**Films with (001) faces: surface energy and mean nearest-neighbour distance**

Listed below are 7 films with (001) faces together with their surface energy and mean nearest-neighbour distance, each obtained from a PET-MAD-S 1.6 calculation in UPET.

```
crystal       crystal structure    film  surface energy (J/m²)  mean nearest-neighbour distance (Å)
MgAl2Cu(001)               Cmcm   7.0 Å                    1.5                                 2.50
IrSi(001)                 P2_13   9.5 Å                    1.4                                 2.42
TiO2(001)              P4_2/mnm   5.9 Å                    1.3                                 1.79
Cd3Se2S(001)               Immm  11.8 Å                    0.6                                 2.69
BiSb(001)                  P2/m  19.2 Å                    0.3                                 2.95
AgCl(001)             rock salt  21.8 Å                    0.2                                 2.74
RbBr(001)             rock salt  17.0 Å                    0.1                                 3.44
```

At 1.5 J/m², the surface energy of MgAl2Cu(001) exceeds that of every other entry, and at 0.1 J/m², the surface energy of RbBr(001) is below all the rest. Taken as a whole, the table suggests that a smaller mean nearest-neighbour distance usually accompanies a higher surface energy. An exception is MgAl2Cu(001) compared with TiO2(001): although the surface energy of MgAl2Cu(001) is higher (1.5 J/m² against 1.3 J/m²), its mean nearest-neighbour distance is larger (2.50 Å against 1.79 Å).